## Computed values of c-axis product of resistivity and mean free path, bulk modulus, elastic constant C11 and c-axis Drude plasma energy in crystals of three elements

This table covers 8 crystals of three elements. For each crystal it gives c-axis product of resistivity and mean free path, bulk modulus, elastic constant C11 and c-axis Drude plasma energy. The values come from PBEsol calculations run in VASP.

| crystal | c-axis product of resistivity and mean free path (×10⁻¹⁶ Ω m²) | bulk modulus (GPa) | C11 (GPa) | c-axis Drude plasma energy (eV) |
|---|---|---|---|---|
| NbCo2Ru (P4/mmm) | 5.686 | 272.59 | 388.65 | 5.86 |
| TaCo2Ru (P4/mmm) | 5.691 | 282.96 | 403.94 | 5.69 |
| Mg2Ni3B (R-3m) | 7.265 | 152.13 | 282.72 | 5.50 |
| TaNbC2 (P-3m1) | 8.089 | 302.49 | 517.54 | 5.44 |
| TiAl2Cu (P4/mmm) | 9.736 | 125.27 | 212.69 | 5.10 |
| TiAlCu (I4mm) | 10.873 | 132.79 | 182.12 | 4.16 |
| CaRu2P2 (I4/mmm) | 13.318 | 125.72 | 312.54 | 4.84 |
| Ti3AlRu2 (P4/mmm) | 18.798 | 178.23 | 317.47 | 2.80 |

The bulk modulus and the elastic constant C11 mostly rise together. Where the bulk modulus is higher, the elastic constant C11 is usually higher too. Compare Mg2Ni3B with CaRu2P2. The bulk modulus is 152.13 GPa for Mg2Ni3B and 125.72 GPa for CaRu2P2, so it is higher for Mg2Ni3B. The elastic constant C11 is 282.72 GPa for Mg2Ni3B and 312.54 GPa for CaRu2P2, which is lower for Mg2Ni3B. The bulk modulus is highest for TaNbC2 (302.49 GPa) and lowest for TiAl2Cu (125.27 GPa). The mean bulk modulus is 145.43 GPa for the 3 crystals that contain titanium and 227.18 GPa for all others.